Here we look at 9 fluorine vacancies. Their defect formation energy and gap between filled and empty levels were calculated with PBE, using Quantum ESPRESSO, and are given in the table.

| crystal | crystal structure | defect | defect formation energy (eV) | gap between filled and empty levels (eV) |
|---|---|---|---|---|
| LiF | I4/mmm | F vacancy, +0.5% biaxial strain in the (001) plane, cell of 31 atoms | 7.015 | 1.416 |
| AlF3 | Cmcm | F vacancy (site 4 of 4), cell of 23 atoms | 6.697 | 1.060 |
| Ca3PbF8 | Pm-3m | F vacancy, cell of 23 atoms | 5.695 | 0.703 |
| Ba2Zr2N3F3 | P-4m2 | F vacancy (4-fold site), cell of 29 atoms | 5.884 | 0.683 |
| CaF2 | fluorite | F vacancy, cell of 23 atoms | 6.572 | 0.606 |
| CaClF | P6_3/mmc | F vacancy, cell of 23 atoms | 6.417 | 0.580 |
| Na3HfF8 | Cmcm | F vacancy (next to 2 F and 4 Na), cell of 23 atoms | -0.422 | 0.562 |
| CaZnF4 | I4_1/a | F vacancy, cell of 23 atoms | 5.457 | 0.296 |
| MgHgF4 | Cmmm | F vacancy (2-fold site), −0.8% biaxial strain in the (100) plane, cell of 23 atoms | 3.551 | 0.000 |

The F vacancy in LiF comes out with the highest defect formation energy in the table, 7.015 eV, while the F vacancy in Na3HfF8 has the lowest, -0.422 eV. Crystals with a larger gap between filled and empty levels mostly also have a higher defect formation energy. The F vacancy in Ca3PbF8 and the F vacancy in CaF2 depart from this pattern. The gap between filled and empty levels is larger for the F vacancy in Ca3PbF8 (0.703 eV) than for the F vacancy in CaF2 (0.606 eV), yet the defect formation energy of the F vacancy in Ca3PbF8, at 5.695 eV, is lower than the 6.572 eV found for the F vacancy in CaF2.

For these neutral defects, the energies assume that atoms are exchanged with the pure elements.